Calculations with PBE in SIESTA 5.4.2 provide the formation energy, lattice parameter a and density of states near the Fermi level of 16 crystals of space group R-3m that contain nitrogen, which are set out in the table below.

```
crystal,formation energy (eV/atom),a (Å),DOS within 0.2 eV of the Fermi level (states/eV per atom)
Ti4NbN5,-1.809,3.0263,0.45
Hf4NbN5,-1.768,3.2079,0.33
Zr2Ti2VN5,-1.753,3.1015,0.49
Ti4MoN5,-1.628,3.0061,0.45
Zr4MoN5,-1.624,3.2374,0.46
Hf4MoN5,-1.579,3.2133,0.42
Hf2CN,-1.534,3.2586,0.23
Ti2CN,-1.483,3.0369,0.34
Hf4C3N,-1.296,3.2810,0.15
Zr4C3N,-1.254,3.3187,0.16
Ti4C3N,-1.217,3.0571,0.21
TiPbN2,-0.610,3.2075,0.15
Al2TeN,-0.070,3.5145,0.32
Ga2TeN,0.206,3.2919,0.41
GaBiN2,0.378,3.3703,0.06
GeSnN2,0.465,3.1611,0.27
```

Within this set, Zr2Ti2VN5 has the highest density of states near the Fermi level, at 0.49 states/eV per atom, whereas GaBiN2 has the lowest density of states near the Fermi level, at 0.06 states/eV per atom. Broadly speaking, the density of states near the Fermi level falls as the formation energy rises in this set, so that crystals with a higher formation energy mostly show a lower density of states near the Fermi level. An exception can be seen in Ga2TeN compared with Hf2CN, since Ga2TeN has a higher formation energy (0.206 eV/atom as opposed to −1.534 eV/atom) but a higher density of states near the Fermi level (0.41 states/eV per atom as opposed to 0.23 states/eV per atom). Another case runs against the trend. Although the formation energy of GeSnN2 is higher than that of Hf4C3N (0.465 eV/atom versus −1.296 eV/atom), the density of states near the Fermi level of GeSnN2 is higher, at 0.27 states/eV per atom compared with 0.15 states/eV per atom. For the 3 crystals that contain molybdenum, the density of states near the Fermi level averages 0.44 states/eV per atom, whereas for the remaining crystals it averages 0.27 states/eV per atom. The series Ti4MoN5 0.45 states/eV per atom, Zr4MoN5 0.46 states/eV per atom, Hf4MoN5 0.42 states/eV per atom replaces one element by its heavier counterparts in the same group, but the density of states near the Fermi level does not change monotonically along it.